## Table of net spin moments per atom for crystals that contain chlorine

For 15 crystals that contain chlorine I calculated the net spin moments per atom with LDA, using GPAW 26.7.0, and collected the results below. Before these calculations, the structures had been relaxed with rev-vdW-DF2. The mean atomic mass column isn't a calculated result. It follows directly from the formula.

```
crystal    structure  net moment per atom (μB)  mean atomic mass (u)
FeClO           Pmmn                      1.22                 35.76
TiCl3            R-3                      0.25                 38.55
TiCrCl6           R3                      0.50                 39.07
TiCrCl6           C2                      0.50                 39.07
CrCl3            R-3                      0.75                 39.59
CrCoCl6           R3                      0.38                 40.45
FeCl2           C2/m                      0.00                 42.25
FeCl2           R-3m                      1.33                 42.25
MnGeCl6           R3                      0.62                 42.53
NiCl2           R-3m                      0.67                 43.20
CoCl2           C2/m                      0.00                 43.28
NbMnCl6        P-31m                      0.50                 45.07
CoAs2PCl2         C2                      0.17                 51.78
NiBrCl           R3m                      0.67                 58.02
Ag2ReCl6         R-3                      0.33                 68.29
```

I don't see any clear relation between mean atomic mass and net spin moment per atom in this table. Mean net spin moment per atom: 0.18 μB for the 3 crystals that contain cobalt, 0.61 μB for all others. MnGeCl6 and CoCl2 are close in mean atomic mass, 42.53 u against 43.28 u. In net spin moment per atom they sit well apart, 0.62 μB against 0.00 μB.